Using PBE+U in VASP, we calculated the volume per atom and net spin moment per atom of 16 crystals that contain gadolinium, and the results are collected in the table below. Mean atomic masses come straight from the formulae rather than from the calculations.

| crystal | structure | volume per atom (Å³) | mean atomic mass (u) | net moment per atom (μB) |
|---|---|---|---|---|
| Gd3CoGe2 | Pnma | 23.2 | 112.7 | 3.560 |
| Gd3Ni3Sb4 | Fdd2 | 21.8 | 113.5 | 0.000 |
| GdY3Fe4O12 | Pm | 11.6 | 42.0 | 0.350 |
| Gd4Ir3Ge8 | Pmm2 | 20.5 | 119.1 | 0.009 |
| GdCr10Ga3C | Fmm2 | 13.7 | 59.9 | 0.473 |
| Gd2Cu6As2P3 | I4/mmm | 16.3 | 72.2 | 1.090 |
| Gd2Ga3Ru | P6_3/mmc | 19.4 | 104.1 | 2.424 |
| Ba2GdReO6 | Fm-3m | 15.4 | 71.4 | 0.899 |
| Gd3Cu3Sb4 | I-43d | 22.6 | 114.9 | 0.000 |
| KGd3F10 | Fm-3m | 15.0 | 50.1 | 1.500 |
| GdNi2B2 | C2/c | 12.4 | 59.3 | 1.435 |
| RbGdHgSe3 | Cmcm | 31.7 | 113.4 | 1.167 |
| GdNiAg12 | Fm-3c | 19.3 | 107.9 | 0.548 |
| Gd12In3Fe2 | I4/mmm | 28.6 | 137.8 | 5.150 |
| Gd3Ga8Pt3 | Immm | 18.8 | 115.3 | 1.532 |
| Gd2Mn3Sb4S12 | Cm | 21.9 | 64.3 | 0.429 |

- No crystal in the table has a volume per atom above that of RbGdHgSe3, which comes to 31.7 Å³, and none falls below that of GdY3Fe4O12, at 11.6 Å³.
- As a loose trend, the volume per atom is larger in those crystals whose mean atomic mass is higher.
- The comparison of Gd3Ga8Pt3 with Gd2Mn3Sb4S12 goes against the trend. With 115.3 u to 64.3 u, Gd3Ga8Pt3 has the higher mean atomic mass, but with 18.8 Å³ to 21.9 Å³, its volume per atom is the smaller of the two.
- Gd3Cu3Sb4 (114.9 u) and RbGdHgSe3 (113.4 u) are a near match in mean atomic mass. In volume per atom, however, they stand well apart, at 22.6 Å³ and 31.7 Å³.